This section collects formation energy, density, band gap and mean nearest-neighbour distance for 12 crystals of space group P2_1/c. The values are results of PBEsol calculations carried out with the unnamed plane-wave code.

```
crystal    formation energy (eV/atom)  density (g/cm³)  band gap (eV)  mean nearest-neighbour distance (Å)
MgAlPO5                       -2.7670              2.7            5.1                               1.6513
Na2PdF4                       -2.0936              3.9            1.2                               2.0552
MgSc2GeO6                     -2.8894              4.7            4.4                               1.9390
La2YScO6                      -3.5599              6.0            4.1                               2.1701
ZrSe2                         -1.2777              6.1            0.2                               2.6476
La2ScGaO6                     -3.1902              6.5            4.3                               2.0809
GeSnO4                        -1.6028              7.1            1.0                               1.9202
Al4RuOs                       -0.5072              8.0            0.0                               2.5654
Rh2SiGe                       -0.7416              8.9            0.0                               2.4099
CoPdGe2                       -0.4122              9.1            0.0                               2.3649
PdPtTe4                       -0.3070              9.4            0.0                               2.7060
AuO                           -0.0565             12.2            0.2                               2.0076
```

There is a general tendency for the density to be higher in crystals whose formation energy is higher. Not every pair follows the rule. For MgAlPO5 the formation energy is -2.7670 eV/atom and for La2YScO6 it is -3.5599 eV/atom, yet the density of MgAlPO5 (2.7 g/cm³) is lower than that of La2YScO6 (6.0 g/cm³). The mean formation energy is -1.0851 eV/atom for the crystals outside the group of 3 that contain scandium, and -3.2132 eV/atom within that group.